# Table of electron affinity, ionisation energy and band gap for single layers

Below, the electron affinity, ionisation energy and band gap are listed for 9 single layers. These values were obtained from calculations with LDA in ABINIT. Before these calculations, the structures were relaxed with r2SCAN+D3(BJ).

```
crystal,electron affinity (eV),ionisation energy (eV),band gap (eV)
ZrS2,5.5,6.61,1.09
InSe,4.7,6.17,1.44
SnS2,5.5,6.95,1.44
SiS2,4.2,5.73,1.53
W3MoS8,4.3,6.03,1.76
GaSe,4.1,6.03,1.89
PbI2,4.2,6.58,2.39
Mg2H2O3,1.2,3.93,2.73
MgCl2,2.5,8.39,5.88
```

The band gap is largest for MgCl2 (5.88 eV) and smallest for ZrS2 (1.09 eV). A tendency can be seen for the electron affinity to be smaller where the band gap is larger. This does not hold for W3MoS8 and SiS2. The band gap of W3MoS8 is larger (1.76 eV against 1.53 eV), but its electron affinity is larger, at 4.3 eV against 4.2 eV.